Elastic constant C44, mean nearest-neighbour distance and longitudinal speed of sound of crystals with the spinel structure that contain oxygen

The table below lists the elastic constant C44, mean nearest-neighbour distance and longitudinal speed of sound of 6 crystals with the spinel structure that contain oxygen, which we calculate with PBE in the unnamed plane-wave code.

```
crystal	C44 (GPa)	mean nearest-neighbour distance (Å)	longitudinal speed of sound (km/s)
Cd2SnO4	42.9	2.099	5.063
Zn2SnO4	73.2	2.038	5.853
Mg2SnO4	95.1	2.024	6.974
AlNi2O4	82.3	1.873	7.139
Sc2ZnO4	88.3	2.068	7.610
AlCo2O4	84.2	1.872	7.717
```

- At the top of the range for mean nearest-neighbour distance stands Cd2SnO4 with 2.099 Å. At the bottom stands AlCo2O4 with 1.872 Å.
- Most crystals that have a larger mean nearest-neighbour distance show a lower longitudinal speed of sound.
- One departure is seen for Sc2ZnO4, whose mean nearest-neighbour distance of 2.068 Å is larger than the 2.024 Å of Mg2SnO4, while its longitudinal speed of sound of 7.610 km/s is higher than the 6.974 km/s of Mg2SnO4.